## Calculated minimum optical phonon frequency, elastic constant C11 and volume per atom for crystals of space group R3m that contain phosphorus

We used SevenNet with SevenNet-l3i5 to calculate the minimum optical phonon frequency, elastic constant C11 and volume per atom of 20 crystals of space group R3m that contain phosphorus, and the table summarizes what came out.

```
crystal,min. optical phonon at Γ (cm⁻¹),C11 (GPa),volume per atom (Å³)
In4BiAsP2,26.23,66.43,30.445
In2SbP,45.45,68.26,31.604
In4SbAs2P,29.93,71.98,30.568
In5SbAs3P,27.17,73.51,30.386
MgIrP2,92.76,82.38,20.656
In5As4P,32.55,83.19,29.015
AlGaSbP,71.80,86.76,25.384
InTlP2,51.70,88.64,27.163
In7As3P4,27.89,91.94,27.767
In5As2P3,35.94,92.81,27.681
In2Pd3PCl,34.46,97.46,19.355
Al3In2As3P2,40.24,108.19,24.711
Al2Ga3As4P,43.50,111.11,23.055
AlGa6As4P3,34.02,114.53,22.428
Ga5As2P3,45.33,121.34,21.868
Al4InP5,53.91,131.68,21.788
Al2Ga3AsP4,49.50,135.11,21.284
Al5As2P3,54.41,140.42,21.759
Al4AsP3,69.46,144.73,21.398
GaB3Sb2P2,68.73,174.01,16.784
```

At one end of the range sits GaB3Sb2P2, whose elastic constant C11 is 174.01 GPa, and at the other end sits In4BiAsP2, with 66.43 GPa. There is a general tendency for the volume per atom to be smaller where the elastic constant C11 is higher. Al3In2As3P2 and MgIrP2 go against this tendency: with an elastic constant C11 of 108.19 GPa, Al3In2As3P2 exceeds MgIrP2 (82.38 GPa) in this respect, yet its volume per atom, 24.711 Å³, is larger than that of MgIrP2, 20.656 Å³. Replacing one element by its heavier group neighbours lowers the elastic constant C11 at each step: Al5As2P3 140.42 GPa, Ga5As2P3 121.34 GPa, In5As2P3 92.81 GPa.